# Computed change in volume per atom and maximum gap near the Fermi level for point defects in crystals that contain oxygen

Listed below are 16 point defects in crystals that contain oxygen with their change in volume per atom and maximum gap near the Fermi level, each worked out in the unnamed plane-wave code with PBE0.

```json
[
  {"crystal": "CaTa4O11", "crystal structure": "P6_322", "defect": "Nb-doped, cell of 32 atoms", "change in volume (%)": -0.023, "max. gap near the Fermi level (eV)": 5.71},
  {"crystal": "CaGe2O5", "crystal structure": "Pbam", "defect": "Si-doped, cell of 32 atoms", "change in volume (%)": -1.510, "max. gap near the Fermi level (eV)": 5.66},
  {"crystal": "SrLu2O4", "crystal structure": "Cmcm", "defect": "Ca-doped, cell of 28 atoms", "change in volume (%)": -1.237, "max. gap near the Fermi level (eV)": 5.49},
  {"crystal": "Ca2SiO4", "crystal structure": "I4/mmm", "defect": "H-doped, cell of 35 atoms", "change in volume (%)": 1.065, "max. gap near the Fermi level (eV)": 4.86},
  {"crystal": "Sr2NbAlO6", "crystal structure": "Fm-3m", "defect": "S-doped, cell of 40 atoms", "change in volume (%)": 4.248, "max. gap near the Fermi level (eV)": 4.75},
  {"crystal": "LiNbO3", "crystal structure": "R3c", "defect": "Au-doped, cell of 40 atoms", "change in volume (%)": 3.250, "max. gap near the Fermi level (eV)": 4.40},
  {"crystal": "ZrO2", "crystal structure": "P4_2/nmc", "defect": "Pd-doped, cell of 48 atoms", "change in volume (%)": 0.792, "max. gap near the Fermi level (eV)": 4.36},
  {"crystal": "Y2CN2O2", "crystal structure": "P6_3/mmc", "defect": "Si-doped, cell of 42 atoms", "change in volume (%)": 1.800, "max. gap near the Fermi level (eV)": 4.03},
  {"crystal": "LiC2O2", "crystal structure": "C2/m", "defect": "Si-doped, cell of 50 atoms", "change in volume (%)": 1.657, "max. gap near the Fermi level (eV)": 3.77},
  {"crystal": "CaTiGeO5", "crystal structure": "C2/c", "defect": "Ga-doped, cell of 32 atoms", "change in volume (%)": 1.278, "max. gap near the Fermi level (eV)": 3.57},
  {"crystal": "Cu2GeO4", "crystal structure": "I4_1/amd", "defect": "Ga-doped, cell of 28 atoms", "change in volume (%)": 0.016, "max. gap near the Fermi level (eV)": 2.93},
  {"crystal": "In2O3", "crystal structure": "R-3c", "defect": "6.25% Au", "change in volume (%)": 0.157, "max. gap near the Fermi level (eV)": 2.33},
  {"crystal": "SrRuTeO6", "crystal structure": "P312", "defect": "F-doped, cell of 27 atoms", "change in volume (%)": 1.317, "max. gap near the Fermi level (eV)": 2.17},
  {"crystal": "Bi2SeO2", "crystal structure": "I4/mmm", "defect": "Au-doped, cell of 25 atoms", "change in volume (%)": 7.131, "max. gap near the Fermi level (eV)": 1.99},
  {"crystal": "Ba2In2O5", "crystal structure": "Ima2", "defect": "Zn-doped, cell of 36 atoms", "change in volume (%)": -1.447, "max. gap near the Fermi level (eV)": 1.77},
  {"crystal": "SrTiO3", "crystal structure": "I4/mcm", "defect": "Mo-doped, cell of 40 atoms", "change in volume (%)": 0.991, "max. gap near the Fermi level (eV)": 1.73}
]
```

Looking down the change in volume per atom column, the largest value belongs to Au-doped Bi2SeO2 (7.131 %) and the smallest to Si-doped CaGe2O5 (-1.510 %). Knowing the change in volume per atom of a crystal here tells you little about its maximum gap near the Fermi level.